The table lists the volume per atom, elastic constant C13 and maximum zone-centre phonon frequency without LO shift of 13 crystals that contain tellurium, calculated with MACE-MPA-0 in MACE.

| crystal | structure | volume per atom (Å³) | C13 (GPa) | max. phonon at Γ, no LO shift (cm⁻¹) |
|---|---|---|---|---|
| Y2TeO6 | R-3 | 17.7 | -23 | 741 |
| Sr3GeTe | P3m1 | 37.4 | 15 | 188 |
| ScGaIn2Te6 | P-6m2 | 33.6 | 21 | 275 |
| Zn5Te2SeS2 | R3m | 24.7 | 27 | 291 |
| Ca2GaAgTe4 | I-42m | 38.6 | 27 | 179 |
| Ca2GaCuTe4 | I-42m | 36.4 | 28 | 191 |
| ZnPb6Te7 | R-3m | 33.6 | 31 | 139 |
| MgBe3Te2S2 | R3m | 21.1 | 32 | 529 |
| Pt4TeS7 | R3m | 21.8 | 38 | 329 |
| Sc6TiTe2 | P-62m | 23.3 | 43 | 185 |
| Y2PTe2Se | P-3m1 | 25.8 | 56 | 203 |
| Zn3TeO6 | R3 | 11.2 | 86 | 647 |
| LuTiTeO6 | P312 | 12.7 | 114 | 630 |

The maximum zone-centre phonon frequency without LO shift ranges from 139 cm⁻¹ for ZnPb6Te7 to 741 cm⁻¹ for Y2TeO6. Across the table, volume per atom and maximum zone-centre phonon frequency without LO shift tend to run in opposite directions: crystals with a larger volume per atom mostly have a lower maximum zone-centre phonon frequency without LO shift.

ScGaIn2Te6 and Sc6TiTe2 depart from this tendency. ScGaIn2Te6 has the larger volume per atom (33.6 Å³ against 23.3 Å³), yet its maximum zone-centre phonon frequency without LO shift (275 cm⁻¹) is higher than that of Sc6TiTe2 (185 cm⁻¹). The mean maximum zone-centre phonon frequency without LO shift is 673 cm⁻¹ among the 3 crystals that contain oxygen and 251 cm⁻¹ among the remainder.